**Computed band gap, static permittivity and electronic permittivity of crystals of space group I4/m**

The following table presents the band gap, static permittivity and electronic permittivity of 6 crystals of space group I4/m, as calculated with PBE using the unnamed plane-wave code.

```
crystal    band gap (eV)  static relative permittivity  electronic relative permittivity
Ba2CaTeO6            3.1                          20.2                             3.969
Sr2MgWO6             3.0                          24.4                             4.343
In2Te5               1.0                          21.8                            12.959
Ba2CaMoO6            2.2                          35.1                             4.789
Ga2Te5               1.0                          22.8                            13.847
Ba2CaWO6             2.9                          30.6                             4.472
```

In general, the electronic permittivity tends to be lower where the band gap is larger. The 3 crystals that contain calcium have a mean band gap of 2.7 eV, while the remaining crystals have a mean of 1.7 eV.